Maximum zone-centre phonon frequency without LO shift, minimum direct gap, mean nearest-neighbour distance and minimum optical phonon frequency computed for crystals that contain carbon

For 6 crystals that contain carbon, the table reports the maximum zone-centre phonon frequency without LO shift, minimum direct gap, mean nearest-neighbour distance and minimum optical phonon frequency, computed at the PBEsol level in GPAW.

| crystal | structure | max. phonon at Γ, no LO shift (cm⁻¹) | minimum direct gap (eV) | mean nearest-neighbour distance (Å) | min. optical phonon at Γ (cm⁻¹) |
|---|---|---|---|---|---|
| GeSiC2 | P6_3mc | 887.67 | 3.5 | 1.91 | 121 |
| LiC | Immm | 1888.25 | 3.4 | 1.73 | 291 |
| Si6GeC5 | P31m | 803.61 | 1.4 | 1.94 | 175 |
| TiC3O8 | Cmmm | 1082.60 | 1.2 | 1.54 | -736 |
| ZnGeCS | Pmm2 | 719.75 | 0.8 | 2.07 | 130 |
| ScZnAlC2 | P-4m2 | 565.68 | 0.5 | 2.20 | 85 |

Within the table, the mean nearest-neighbour distance is largest for ScZnAlC2, at 2.20 Å, and smallest for TiC3O8, at 1.54 Å. As a tendency, the mean nearest-neighbour distance is smaller for crystals whose maximum zone-centre phonon frequency without LO shift is higher. One case that departs from this is LiC, whose maximum zone-centre phonon frequency without LO shift of 1888.25 cm⁻¹ exceeds the 1082.60 cm⁻¹ of TiC3O8, while its mean nearest-neighbour distance of 1.73 Å is larger than the 1.54 Å of TiC3O8.

A negative value in the phonon frequency column represents an imaginary frequency. Its presence shows that the structure is not stable in this form.